For this part of the report we calculated the band gap, maximum atomic spin moment and mean nearest-neighbour distance of 7 single layers using PBE in GPAW, and the results are collected in the table.

| crystal | band gap (eV) | max. spin moment of an atom (μB) | mean nearest-neighbour distance (Å) |
|---|---|---|---|
| Cr2Si2Te5S | 0.62 | 2.85 | 2.431 |
| NbVSe2S2 | 0.00 | 1.11 | 2.448 |
| HfMnPTe2 | 0.00 | 3.25 | 2.633 |
| VSiSnC | 0.00 | 1.85 | 2.108 |
| Nb3VSe4S4 | 0.00 | 1.30 | 2.480 |
| VRhGe2Te6 | 0.00 | 1.84 | 2.612 |
| FeNi3S4 | 0.00 | 1.81 | 2.208 |

The mean nearest-neighbour distance ranges from 2.108 Å for VSiSnC up to 2.633 Å for HfMnPTe2. Knowing the band gap of a crystal in this table does not tell us much about its mean nearest-neighbour distance.